Data set of density, volume per atom and maximum atomic spin moment for crystals that contain manganese

The density, volume per atom and maximum atomic spin moment given here for 11 crystals that contain manganese were obtained by calculation, using r2SCAN+rVV10 as implemented in VASP 6.6.1. The mean atomic mass in the table is not a result of the calculations. It follows directly from the chemical formula.

| crystal | density (g/cm³) | volume per atom (Å³) | max. spin moment of an atom (μB) | mean atomic mass (u) |
|---|---|---|---|---|
| MnH2O2 (P-3m1) | 3.42 | 8.63 | 4.566 | 18 |
| MnSb2F12 (P-1) | 4.46 | 13.07 | 4.623 | 35 |
| Li2MnSnS4 (Pc) | 3.01 | 21.77 | 4.351 | 39 |
| MnBiO3 (R3) | 8.54 | 12.13 | 4.350 | 62 |
| MnSe (rock salt) | 5.66 | 19.65 | 4.347 | 67 |
| KMnSb (P4/nmm) | 4.11 | 29.04 | 4.204 | 72 |
| MnFePd2 (I-4m2) | 9.51 | 14.12 | 4.012 | 81 |
| Mn3Pb (Cu3Au type) | 8.63 | 17.89 | 3.900 | 93 |
| MnI2 (CdI2 type) | 5.06 | 33.75 | 4.482 | 103 |
| MnTe2 (P6_3mc) | 6.42 | 26.75 | 3.653 | 103 |
| MnFePt2 (I-4m2) | 14.60 | 14.24 | 3.926 | 125 |

- As a general tendency, the maximum atomic spin moment is smaller where the mean atomic mass is higher.
- Not every pair follows the trend. MnI2, whose mean atomic mass is higher than that of KMnSb (103 u versus 72 u), has a maximum atomic spin moment of 4.482 μB, which is larger than the 4.204 μB found for KMnSb.
- The maximum atomic spin moment ranges from 3.653 μB for MnTe2 to 4.623 μB for MnSb2F12.